Table of work function and density of states near the Fermi level for films with (111) faces

Below are work function and density of states near the Fermi level of 11 films with (111) faces. All values were calculated in the unnamed code with r2SCAN.

| crystal | crystal structure | film | work function (eV) | DOS within 0.2 eV of the Fermi level (states/eV per atom) |
|---|---|---|---|---|
| AcH2(111) | fluorite | 10.1 Å | 2.32 | 0.2 |
| Al(111) | fcc | 16.3 Å | 4.08 | 0.4 |
| TiH2(111) | fluorite | 7.7 Å | 4.09 | 0.6 |
| InPt3(111) | Cu3Au type | 6.9 Å | 5.02 | 0.8 |
| Mg2Sc6O(111) | Fm-3m | 15.6 Å | 3.90 | 1.0 |
| Mo(111) | bcc | 6.3 Å | 3.91 | 1.0 |
| Ir(111) | fcc | 6.6 Å | 5.36 | 1.2 |
| La3In(111) | Cu3Au type | 11.7 Å | 3.07 | 1.2 |
| TaCo3(111) | Cu3Au type | 8.3 Å | 4.98 | 1.3 |
| Ti3Au(111) | Cu3Au type | 13.9 Å | 4.34 | 1.5 |
| Th3Na(111) | Cu3Au type | 5.7 Å | 3.47 | 1.5 |

Of all entries, Ir(111) has the largest work function and AcH2(111) the smallest work function, at 5.36 eV and 2.32 eV. Here the density of states near the Fermi level says little about the work function.